**Table of defect formation energy, maximum gap near the Fermi level and maximum shift of a host atom for point defects in crystals that contain aluminium**

For 8 point defects in crystals that contain aluminium, the defect formation energy, maximum gap near the Fermi level and maximum shift of a host atom were calculated with PBE, using Quantum ESPRESSO, and are summarised in the table.

```
crystal    crystal structure                                                                      defect  defect formation energy (eV)  max. gap near the Fermi level (eV)  max. shift of a host atom (Å)
Sc2AlGaO6                 R3                                         Sc-on-Ga antisite, cell of 40 atoms                         −4.21                                4.39                           0.09
ScAlGa2N4               P3m1                                         Ga-on-Sc antisite, cell of 32 atoms                          2.21                                2.21                           0.10
AlInAs2                P-4m2  As-on-Al antisite, +2% biaxial strain in the (001) plane, cell of 32 atoms                          1.95                                0.44                           0.13
LaYAl2O6                 R32                                   O vacancy (6-fold site), cell of 39 atoms                          6.04                                2.36                           0.27
ScAlGa2O6                 R3                                                Al vacancy, cell of 39 atoms                         11.22                                3.90                           0.27
Al2InN3                   Cm                                   N vacancy (site 5 of 6), cell of 35 atoms                          4.12                                2.15                           0.27
AlIn2AsP2               Imm2                                                As vacancy, cell of 29 atoms                          3.26                                0.91                           0.50
InAlN2                Pmn2_1                                           In interstitial, cell of 33 atoms                          7.54                                0.82                           1.33
```

Crystals with a larger maximum shift of a host atom tend to have a higher defect formation energy as well, though not without exceptions. The tendency does not hold for the As vacancy in AlIn2AsP2 compared with the O vacancy in LaYAl2O6. With maximum shift of a host atom values of 0.50 Å and 0.27 Å, their defect formation energies are 3.26 eV and 6.04 eV, so the defect formation energy of the As vacancy in AlIn2AsP2 is lower. Of the crystals listed, the Al vacancy in ScAlGa2O6 has the highest defect formation energy, at 11.22 eV, and the Sc-on-Ga antisite in Sc2AlGaO6 the lowest, at −4.21 eV.

The defects are neutral, and their energies are given for atoms exchanged with the pure elements.